The following table summarizes the change in volume per atom, maximum gap near the Fermi level and distance to the site's neighbours calculated for 11 zinc-doped crystals, where every calculation used r2SCAN in VASP.

| crystal | crystal structure | defect | change in volume (%) | max. gap near the Fermi level (eV) | mean distance to neighbours (Å) |
|---|---|---|---|---|---|
| MgF2 | P4_2/mnm | Zn-doped, cell of 24 atoms | 1.031 | 6.797 | 2.03 |
| YAlO3 | R32 | Zn-doped, cell of 40 atoms | 1.667 | 4.665 | 2.20 |
| LiGaO2 | Pna2_1 | Zn-doped, cell of 32 atoms | 2.476 | 3.442 | 2.00 |
| AlInAsP | R3m | Zn-doped, cell of 28 atoms | −0.151 | 1.631 | 2.45 |
| Al2Ga3InP6 | Pmm2 | Zn-doped, cell of 24 atoms | −0.334 | 1.517 | 2.36 |
| Al2Ga3As5 | R3m | Zn-doped, cell of 30 atoms | −0.222 | 1.075 | 2.44 |
| BP | zinc blende | Zn-doped, cell of 54 atoms | 2.168 | 1.067 | 2.17 |
| ScAlN2 | R-3m | Zn-doped, cell of 32 atoms | 1.214 | 1.012 | 2.18 |
| Al5GaSb6 | P3m1 | Zn-doped, cell of 36 atoms | −0.345 | 0.725 | 2.64 |
| Al4Sb3As | Amm2 | Zn-doped, cell of 32 atoms | −0.448 | 0.641 | 2.60 |
| Al3GaBiAs3 | R3m | Zn-doped, cell of 32 atoms | −0.555 | 0.357 | 2.47 |

The change in volume per atom ranges from −0.555 % for Zn-doped Al3GaBiAs3 to 2.476 % for Zn-doped LiGaO2. In general, a larger change in volume per atom goes along with a smaller distance to the site's neighbours in this set. Not all pairs follow the trend. For Zn-doped YAlO3, the change in volume per atom is larger than for Zn-doped MgF2 (1.667 % against 1.031 %), while the distance to the site's neighbours of Zn-doped YAlO3 (2.20 Å) is larger than that of Zn-doped MgF2 (2.03 Å). The 8 crystals that contain aluminium have a mean change in volume per atom of 0.103 %, while the remaining ones average 1.892 %.